**Band gaps across a set of crystals of space group Cmcm**

We calculated the band gaps of 9 crystals of space group Cmcm with HSE06, running the calculations in VASP. The table gathers the results. Before these calculations, the crystal structures had been relaxed with a different method, r2SCAN+rVV10. The mean atomic mass in the table is not a result of the calculations. It follows directly from the chemical formula.

| crystal | mean atomic mass (u) | band gap (eV) |
|---|---|---|
| GeH4 | 15.33 | 0.00 |
| GaB2N3 | 22.23 | 3.83 |
| MgS | 28.18 | 3.89 |
| MoO3 | 35.99 | 1.10 |
| ZnS | 48.72 | 1.25 |
| GaIn2N3 | 56.90 | 1.25 |
| SnS | 75.38 | 0.57 |
| GeTe | 100.11 | 0.00 |
| PbS | 119.63 | 1.62 |

It is worth checking whether mean atomic mass and band gap are related. In this table they show no clear connection.